**Computed mean nearest-neighbour distance and surface energy across films with (11-20) faces**

Using MACE 0.3.16 with MACE-MPA-0, the mean nearest-neighbour distance and surface energy were calculated for 15 films with (11-20) faces, and the table below gives the values.

```
crystal            crystal structure   film  mean nearest-neighbour distance (Å)  surface energy (J/m²)
ZnSiN2(11-20)                   P3m1  7.6 Å                               1.7750                    1.0
MgAlInO4(11-20)                  R3m  8.2 Å                               1.9300                    1.1
MgZn2O3(11-20)                  P3m1  6.5 Å                               1.9302                    1.1
MgZnO2(11-20)                   R-3m  7.5 Å                               2.0666                    1.7
InAlN2(11-20)                   R-3m  4.6 Å                               2.0817                    1.7
MgZn3Se2S2(11-20)               P3m1  4.0 Å                               2.3396                    0.3
Zn3Cd2S5(11-20)                  R3m  5.9 Å                               2.3533                    0.4
CoW(11-20)                   WC type  4.0 Å                               2.4600                    2.6
LaNi2Si(11-20)                  R-3m  8.0 Å                               2.4640                    1.3
NiPd(11-20)                     R-3m  6.7 Å                               2.5210                    1.7
CaSi2(11-20)                    R-3m  3.9 Å                               2.5290                    0.8
Zn3Ag(11-20)                   P-6m2  5.7 Å                               2.5740                    0.7
FePd(11-20)                     R-3m  8.0 Å                               2.5759                    1.7
In3SbAs2(11-20)                 P3m1  4.4 Å                               2.6607                    0.4
LiMg7(11-20)                   P-6m2  6.3 Å                               3.0975                    0.7
```

No clear relation between mean nearest-neighbour distance and surface energy appears in this table.